The table lists ionisation energy, minimum direct gap and surface energy for 7 films with (001) faces that contain selenium. All values were calculated with PBE in the unnamed plane-wave code.

| crystal | crystal structure | film | ionisation energy (eV) | minimum direct gap (eV) | surface energy (J/m²) |
|---|---|---|---|---|---|
| BiSeCl(001) | Pnma | 7.8 Å | 6.060 | 1.87 | 0.073 |
| PbSeO3(001) | P2_1/m | 12.8 Å | 5.864 | 3.32 | 0.103 |
| KSbSe2(001) | P2/c | 12.5 Å | 4.828 | 1.19 | 0.113 |
| K2Au2GeSe4(001) | Fddd | 11.8 Å | 4.938 | 1.63 | 0.128 |
| PbSe(001) | rock salt | 15.6 Å | 4.536 | 0.78 | 0.188 |
| HfSe2(001) | P2_1/c | 6.6 Å | 6.082 | 1.38 | 0.246 |
| Pb3Se2S(001) | Immm | 13.0 Å | 4.712 | 0.98 | 0.274 |

Crystals with a higher ionisation energy tend to have a larger minimum direct gap. HfSe2(001) breaks the tendency. With 6.082 eV, its ionisation energy is higher than the 5.864 eV of PbSeO3(001). Its minimum direct gap of 1.38 eV is smaller than the 3.32 eV of PbSeO3(001). At the top for ionisation energy stands HfSe2(001), with 6.082 eV. At the bottom stands PbSe(001), with 4.536 eV.